**On the Poisson's ratio, longitudinal speed of sound and mean nearest-neighbour distance of crystals that contain sulfur**

The table below lists the Poisson's ratio, longitudinal speed of sound and mean nearest-neighbour distance of 9 crystals that contain sulfur, as they were calculated with AM05 in SIESTA.

```
crystal           Poisson's ratio  longitudinal speed of sound (km/s)  mean nearest-neighbour distance (Å)
Hg2SeS (P-4m2)             0.4158                                3.16                                2.610
Hg3SeS2 (Imm2)             0.3732                                3.49                                2.555
CdS (wurtzite)             0.3647                                4.08                                2.542
Zn2CdHgS4 (Cm)             0.3465                                4.21                                2.393
Zn2HgS3 (P3m1)             0.3252                                4.29                                2.377
SrCu2S2 (I4/mmm)           0.3179                                4.78                                2.526
ZrSF2 (P4/mmm)             0.3035                                6.71                                2.175
YS (rock salt)             0.2974                                5.79                                2.733
BaCu2S2 (I4/mmm)           0.2847                                4.62                                2.551
```

The longitudinal speed of sound ranged from 3.16 km/s for Hg2SeS to 6.71 km/s for ZrSF2. Where the Poisson's ratio was higher, the longitudinal speed of sound was mostly lower. One exception was ZrSF2: its Poisson's ratio was higher than that of BaCu2S2 (0.3035 against 0.2847), yet its longitudinal speed of sound, 6.71 km/s, was higher than the 4.62 km/s of BaCu2S2.